Consider the following 15 crystals of space group P4/mmm. Their density of states near the Fermi level and net spin moment per atom were calculated using Quantum ESPRESSO 7.5 at the PBEsol level, and the results are given in the table. The mean atomic mass is not a result of the calculations. It follows directly from the chemical formula.

```
crystal     DOS within 0.2 eV of the Fermi level (states/eV per atom)  net moment per atom (μB)  mean atomic mass (u)
La2NiSiO6                                                        0.16                      0.05                 46.06
La2MnSiO6                                                        0.21                      0.33                 45.68
La2CoGeO6                                                        0.27                      0.15                 50.54
La2ScRuO6                                                        0.33                      0.07                 51.98
Sr2ZrCrO6                                                        0.39                      0.20                 41.45
MgFeO2                                                           0.44                      0.68                 28.04
Al4CoNiRh2                                                       0.52                      0.02                 53.92
CdCoO3                                                           0.55                      0.48                 43.87
Al2CoNi                                                          0.57                      0.11                 42.90
Mn3Cu5Ag2                                                        0.58                      1.10                 69.83
Fe6CoPt                                                          0.59                      2.29                 73.64
Mn3FeNi4                                                         0.75                      2.04                 56.93
GaFe2Au                                                          0.75                      1.23                 94.60
FeAuPt2                                                          0.96                      1.02                160.74
MgTi                                                             1.06                      0.46                 36.09
```

As a general tendency, where the net spin moment per atom is larger, the density of states near the Fermi level is higher too. Compare La2MnSiO6 with Al4CoNiRh2. The net spin moment per atom of La2MnSiO6 is larger (0.33 μB against 0.02 μB), while its density of states near the Fermi level is lower (0.21 states/eV per atom against 0.52 states/eV per atom).